# Tin vacancies and their outward shift of the neighbours and maximum shift of a host atom

The following table collects calculated values of the outward shift of the neighbours and maximum shift of a host atom for 9 tin vacancies. Each value was obtained with PET-OMat-S, as implemented in UPET 0.3.1.

| crystal | crystal structure | defect | mean outward shift of neighbours (Å) | max. shift of a host atom (Å) |
|---|---|---|---|---|
| Ge11Sn5 | Pmm2 | Sn vacancy (site 2 of 3), cell of 31 atoms | -0.745 | 2.44 |
| SiSn | Cm | Sn vacancy (site 1 of 6), cell of 23 atoms | -0.670 | 2.40 |
| Si3Sn | C2/m | Sn vacancy, cell of 31 atoms | -0.439 | 1.10 |
| Sn3Se2S4 | – | Sn vacancy (next to 3 S and 3 Se), sheet, cell of 26 atoms | -0.372 | 2.29 |
| ZnSnSb2 | I-42d | Sn vacancy, cell of 31 atoms | -0.311 | 0.32 |
| SiGeSn2O8 | Cmm2 | Sn vacancy (site 1 of 2), cell of 23 atoms | 0.071 | 0.10 |
| Ni7Sn4 | P-6m2 | Sn vacancy (8-fold site), cell of 32 atoms | 0.101 | 0.13 |
| Hf3Sn3N8 | R-3m | Sn vacancy (6-fold site), cell of 27 atoms | 0.149 | 0.15 |
| VSnO4 | Cmmm | Sn vacancy, cell of 23 atoms | 0.159 | 0.37 |

The maximum shift of a host atom ranges from 0.10 Å for the Sn vacancy in SiGeSn2O8 to 2.44 Å for the Sn vacancy in Ge11Sn5. Where the outward shift of the neighbours is larger, the maximum shift of a host atom is mostly smaller. The tendency does not hold for the Sn vacancy in VSnO4 and the Sn vacancy in SiGeSn2O8. Of the two, the Sn vacancy in VSnO4 has the larger outward shift of the neighbours, at 0.159 Å compared with 0.071 Å. Its maximum shift of a host atom, however, is larger: 0.37 Å compared with 0.10 Å.